### Electron affinity and mean nearest-neighbour distance of sheets that contain selenium

Calculations with rev-vdW-DF2 in VASP provide the electron affinity and mean nearest-neighbour distance of 10 sheets that contain selenium, which are given in the table below.

```
crystal                     form  electron affinity (eV)  mean nearest-neighbour distance (Å)
GeSn2Se6            single layer                     5.7                                 2.65
Hf2TiSe3S3          single layer                     5.6                                 2.53
ZrSe2                   3 layers                     5.4                                 2.70
PtSeS                   3 layers                     5.0                                 2.46
PtSnSe2S2               2 layers                     5.0                                 2.49
MoSe2       parallel, Se over Se                     4.1                                 2.54
Sn4TeSe2S               2 layers                     3.9                                 2.76
Ge2SeS                  3 layers                     3.8                                 2.49
AlSe                    3 layers                     3.8                                 2.47
PbSe                    4 layers                     3.7                                 2.84
```

For this set, the mean nearest-neighbour distance and the electron affinity appear to be unrelated. The largest mean nearest-neighbour distance is found for PbSe and the smallest for PtSeS.